# Band gap and electron affinity of films with (001) faces

For each of 13 films with (001) faces, the table shows the band gap and electron affinity. These figures were computed with PBE, using the unnamed plane-wave code.

<table>
<tr><th>crystal</th><th>crystal structure</th><th>film</th><th>band gap (eV)</th><th>electron affinity (eV)</th></tr>
<tr><td>BaF2(001)</td><td>Pnma</td><td>8.0 Å</td><td>5.925</td><td>1.050</td></tr>
<tr><td>Ba2MnO3(001)</td><td>C2/c</td><td>12.7 Å</td><td>0.581</td><td>1.609</td></tr>
<tr><td>PbSeO3(001)</td><td>P2_1/m</td><td>19.2 Å</td><td>3.082</td><td>2.662</td></tr>
<tr><td>YSc2N3(001)</td><td>Cmcm</td><td>9.3 Å</td><td>0.311</td><td>3.014</td></tr>
<tr><td>PbS(001)</td><td>rock salt</td><td>15.1 Å</td><td>0.871</td><td>3.528</td></tr>
<tr><td>ScInN2(001)</td><td>–</td><td>9 Å, In at the surface</td><td>0.379</td><td>3.579</td></tr>
<tr><td>SiO2(001)</td><td>P4_2/mnm</td><td>5.4 Å</td><td>4.123</td><td>3.716</td></tr>
<tr><td>CdSb(001)</td><td>Pbca</td><td>8.7 Å</td><td>0.703</td><td>3.756</td></tr>
<tr><td>CdAs(001)</td><td>Pbca</td><td>8.2 Å</td><td>0.673</td><td>3.864</td></tr>
<tr><td>Sn(001)</td><td>diamond</td><td>11.6 Å, H-capped</td><td>0.297</td><td>4.528</td></tr>
<tr><td>ScAl2InO6(001)</td><td>P2_1/c</td><td>7.7 Å</td><td>1.363</td><td>4.586</td></tr>
<tr><td>HfSe2(001)</td><td>P2_1/c</td><td>6.6 Å</td><td>1.363</td><td>4.719</td></tr>
<tr><td>TiO2(001)</td><td>P2_1/c</td><td>7.5 Å</td><td>2.844</td><td>4.788</td></tr>
</table>

Sorted by electron affinity, the crystals show no orderly pattern in their band gaps.